**Crystals of space group Immm: density and volume per atom**

This table covers 14 crystals of space group Immm. Its columns give the density and volume per atom. The numbers come from PBE calculations run in the unnamed plane-wave code. The mean atomic mass is not a calculated result. It follows directly from the chemical formula.

<table>
<tr><th>crystal</th><th>density (g/cm³)</th><th>volume per atom (Å³)</th><th>mean atomic mass (u)</th></tr>
<tr><td>AlH3</td><td>1.20</td><td>10.38</td><td>8</td></tr>
<tr><td>LiCl</td><td>1.88</td><td>18.68</td><td>21</td></tr>
<tr><td>Si4N</td><td>2.40</td><td>17.48</td><td>25</td></tr>
<tr><td>B</td><td>2.68</td><td>6.70</td><td>11</td></tr>
<tr><td>P</td><td>2.98</td><td>17.27</td><td>31</td></tr>
<tr><td>RbBr</td><td>3.19</td><td>43.04</td><td>83</td></tr>
<tr><td>KAs2</td><td>3.21</td><td>32.56</td><td>63</td></tr>
<tr><td>Hf3B2Cl4</td><td>3.46</td><td>37.29</td><td>78</td></tr>
<tr><td>Al3Pd</td><td>4.39</td><td>17.70</td><td>47</td></tr>
<tr><td>Ti3C</td><td>4.40</td><td>14.67</td><td>39</td></tr>
<tr><td>As2O</td><td>4.78</td><td>19.19</td><td>55</td></tr>
<tr><td>GaSb</td><td>6.62</td><td>24.02</td><td>96</td></tr>
<tr><td>Zn</td><td>7.12</td><td>15.26</td><td>65</td></tr>
<tr><td>Bi</td><td>10.87</td><td>31.93</td><td>209</td></tr>
</table>

Let us start with the volume per atom. RbBr has the largest volume per atom in the table, at 43.04 Å³. B has the smallest, at 6.70 Å³. The volume per atom and the mean atomic mass tend to move together. Where the volume per atom is larger, the mean atomic mass is usually higher too. A few crystals may not follow this. Take LiCl and Zn as a counterexample. Their volume per atom values are 18.68 Å³ and 15.26 Å³. Their mean atomic mass values are 21 u and 65 u. So LiCl has the larger volume per atom, but its mean atomic mass is lower.